**Crystals that contain vanadium and their calculated volume per atom, elastic constant C11 and density**

The following table summarises the volume per atom, elastic constant C11 and density obtained so far for 11 crystals that contain vanadium. Every value comes from a calculation with SevenNet-0, run in SevenNet.

```
crystal,volume per atom (Å³),C11 (GPa),density (g/cm³)
La2VCuS6 (Fm-3m),19.6,117.24,4.948
VAg3 (Cu3Au type),17.2,132.28,9.018
VFeBi (half-Heusler),17.6,138.35,9.906
VZn3 (Cu3Au type),14.1,148.71,7.283
V4CoRu (P4/mmm),15.0,162.07,6.714
VNi4Si10 (R-3m),13.7,171.58,4.566
VFe2Sn (Heusler),13.4,173.55,8.739
Ta4NbVN6 (P-6),11.4,338.23,11.586
VMoN2 (R-3m),9.5,384.66,7.607
VMo2N3 (P-6m2),9.7,431.62,8.130
TaVC2 (P4/mmm),10.2,454.86,10.378
```

As the elastic constant C11 becomes higher, the volume per atom generally becomes smaller, though a few crystals may depart from this pattern. Against this trend, TaVC2 combines a higher elastic constant C11 than VMoN2 (454.86 GPa versus 384.66 GPa) with a volume per atom that is larger (10.2 Å³ versus 9.5 Å³).

The highest elastic constant C11 in the table belongs to TaVC2 (454.86 GPa), and the lowest to La2VCuS6 (117.24 GPa). For the rest of the table the mean elastic constant C11 is 187.33 GPa, whereas for the 3 crystals that contain nitrogen it is 384.84 GPa.